**Point defects in crystals that contain ruthenium: maximum shift of a host atom and defect formation energy**

The table lists the maximum shift of a host atom and defect formation energy of 8 point defects in crystals that contain ruthenium. All values were calculated with PBEsol in Quantum ESPRESSO 7.5.

```
crystal  crystal structure                               defect  max. shift of a host atom (Å)  defect formation energy (eV)
ScRuP                P-62m   P-on-Ru antisite, cell of 27 atoms                          0.308                          1.30
Nb2PtRu             P4/mmm  Nb-on-Pt antisite, cell of 32 atoms                          0.239                          1.33
TiRuO4             P-42_1m         Ru vacancy, cell of 23 atoms                          0.230                          4.29
TiNbRu2            Heusler         Nb vacancy, cell of 31 atoms                          0.108                          1.21
HgRu2Si             P4/mmm  Ru-on-Si antisite, cell of 32 atoms                          0.089                          3.14
V2RuMo             Heusler         Mo vacancy, cell of 31 atoms                          0.045                          2.38
NiRu                  R-3m  Ni-on-Ru antisite, cell of 32 atoms                          0.035                         -0.67
Ru                     hcp         Ru vacancy, cell of 35 atoms                          0.026                          3.07
```

The maximum shift of a host atom and the defect formation energy show no clear relation in this table. The P-on-Ru antisite in ScRuP has the largest maximum shift of a host atom in the table, 0.308 Å. The smallest maximum shift of a host atom belongs to the Ru vacancy in Ru, at 0.026 Å.

These energies are for neutral defects. The pure elements serve as the source and sink of atoms.